The table lists the lattice parameter c, mean nearest-neighbour distance and density of 6 crystals of space group R3m that contain selenium, calculated with PBE+D3 in Quantum ESPRESSO. The mean atomic mass given in the table is obtained from the formula, not from the calculations.

| crystal | c (Å) | mean nearest-neighbour distance (Å) | mean atomic mass (u) | density (g/cm³) |
|---|---|---|---|---|
| Hg2TeSe | 22.05 | 2.71 | 151.94 | 7.8 |
| BiSbTe2Se | 29.79 | 3.03 | 132.98 | 7.0 |
| Cd2TeSe | 21.92 | 2.70 | 107.85 | 5.6 |
| Sb2TeSe2 | 28.97 | 2.92 | 105.81 | 6.1 |
| GaInSe2 | 24.60 | 2.57 | 85.62 | 5.2 |
| Zn2TeSe | 20.38 | 2.50 | 84.33 | 5.5 |

A larger lattice parameter c usually goes together with a larger mean nearest-neighbour distance in this table. The trend is broken by GaInSe2 and Hg2TeSe. With 24.60 Å, GaInSe2 has a larger lattice parameter c than Hg2TeSe with 22.05 Å, but the mean nearest-neighbour distance of GaInSe2 (2.57 Å) is smaller than that of Hg2TeSe (2.71 Å). BiSbTe2Se has the largest lattice parameter c (29.79 Å) and Zn2TeSe the smallest (20.38 Å). The lattice parameter c increases steadily along Zn2TeSe 20.38 Å, Cd2TeSe 21.92 Å, Hg2TeSe 22.05 Å, in which a single element is replaced by the heavier members of its group.